## Calculated density of states near the Fermi level and mean nearest-neighbour distance of crystals of space group P-6m2

Calculations with PBE+D3(BJ), carried out in VASP, give the density of states near the Fermi level and mean nearest-neighbour distance of the 11 crystals of space group P-6m2 listed below. Derived from the formula alone, the mean atomic mass is not a calculated result.

\begin{tabular}{lrrr}
\hline
crystal & mean atomic mass (u) & DOS within 0.2 eV of the Fermi level (states/eV per atom) & mean nearest-neighbour distance (Å) \\
\hline
Ga2PN & 46 & 0.06 & 2.11 \\
VCrS4 & 39 & 0.37 & 2.31 \\
NbNiS4 & 47 & 0.53 & 2.35 \\
NbFeS4 & 46 & 0.67 & 2.36 \\
ZrReS4 & 68 & 0.59 & 2.48 \\
NbPCl & 53 & 0.49 & 2.50 \\
MoAsBr & 84 & 0.91 & 2.61 \\
TiIn2Bi2As & 128 & 0.59 & 2.70 \\
YIn2Bi2As & 135 & 0.07 & 2.79 \\
TaBi2SbF2 & 126 & 0.37 & 2.80 \\
NbSbAs2Br2 & 87 & 0.71 & 2.80 \\
\hline
\end{tabular}

A tendency can be seen for the mean atomic mass to be higher in crystals whose mean nearest-neighbour distance is larger. Against this trend, NbSbAs2Br2 has a larger mean nearest-neighbour distance than TiIn2Bi2As (2.80 Å and 2.70 Å), but a mean atomic mass that is lower, 87 u as opposed to 128 u. For YIn2Bi2As, the mean nearest-neighbour distance is 2.79 Å and the mean atomic mass is 135 u. For NbSbAs2Br2, the mean nearest-neighbour distance is nearly the same at 2.80 Å, while the mean atomic mass is clearly different at 87 u.